For 9 crystals of three elements, the maximum zone-centre phonon frequency without LO shift, c-axis Drude plasma energy and product of resistivity and mean free path were calculated with PBEsol, using the unnamed plane-wave code. The results are given in the table below.

```
crystal           max. phonon at Γ, no LO shift (cm⁻¹)  c-axis Drude plasma energy (eV)  resistivity × mean free path (×10⁻¹⁶ Ω m²)
NbSi2C3 (P3m1)                                     778                              2.7                                       14.77
TiVC2 (R-3m)                                       745                              4.9                                       10.41
TiNbC (R3m)                                        670                              4.8                                       10.05
TaNbB2 (P-6m2)                                     609                              3.5                                       39.01
W2MoN3 (P-6m2)                                     503                              7.1                                        6.14
ZrWSi2 (P-6m2)                                     458                              4.7                                       10.52
AlRh2W (P4/mmm)                                    345                              5.2                                       13.83
NbCo2Cu (P4/mmm)                                   247                              2.6                                       19.60
CuAgSn (R-3m)                                      202                              4.7                                       12.42
```

The product of resistivity and mean free path and the c-axis Drude plasma energy mostly move in opposite directions. A crystal with a larger product of resistivity and mean free path usually has a lower c-axis Drude plasma energy. Comparing AlRh2W with TiNbC shows an exception. The product of resistivity and mean free path of AlRh2W is larger (13.83 ×10⁻¹⁶ Ω m² against 10.05 ×10⁻¹⁶ Ω m²), while its c-axis Drude plasma energy is higher (5.2 eV against 4.8 eV). The product of resistivity and mean free path ranges from 6.14 ×10⁻¹⁶ Ω m² for W2MoN3 to 39.01 ×10⁻¹⁶ Ω m² for TaNbB2. Of the crystals in the table, 4 contain niobium. Their mean product of resistivity and mean free path is 20.86 ×10⁻¹⁶ Ω m², while the remaining crystals average 10.66 ×10⁻¹⁶ Ω m².